Below are shear modulus, Debye temperature and minimum optical phonon frequency of 12 crystals that contain gallium. All values come from MACE-MPA-0 calculations run in MACE.

| crystal | structure | shear modulus (GPa) | elastic Debye temperature (K) | min. optical phonon at Γ (cm⁻¹) |
|---|---|---|---|---|
| Al2GaB3As6 | P3m1 | 35.84 | 354 | 41 |
| GaCu2BiO4 | P-3m1 | 21.54 | 247 | 32 |
| TaVBe2Ga2 | P-6m2 | 101.57 | 490 | 146 |
| KGa9Co2 | P6/mmm | 29.58 | 281 | 27 |
| Al2Ga2SnO8 | C2/m | 71.77 | 565 | 122 |
| GaIr3 | Cu3Au type | 108.09 | 332 | 56 |
| AlGa4N5 | C2/m | 121.55 | 671 | 115 |
| AlGaFe2 | P4/mmm | 61.62 | 425 | 182 |
| Y2GaTlO6 | R3 | 48.15 | 376 | 92 |
| AlGa8Ni6 | R-3 | 67.38 | 415 | 80 |
| Ga2CuAuO4 | P-6m2 | 45.70 | 349 | 46 |
| Zn4AlGaO7 | P6_3/mmc | 49.43 | 456 | 27 |

Where the minimum optical phonon frequency is higher, the shear modulus is higher in most cases. The comparison between AlGaFe2 and GaIr3 breaks the pattern. The minimum optical phonon frequency is 182 cm⁻¹ for AlGaFe2 and 56 cm⁻¹ for GaIr3, but the shear modulus of AlGaFe2, 61.62 GPa, is lower than the 108.09 GPa found for GaIr3.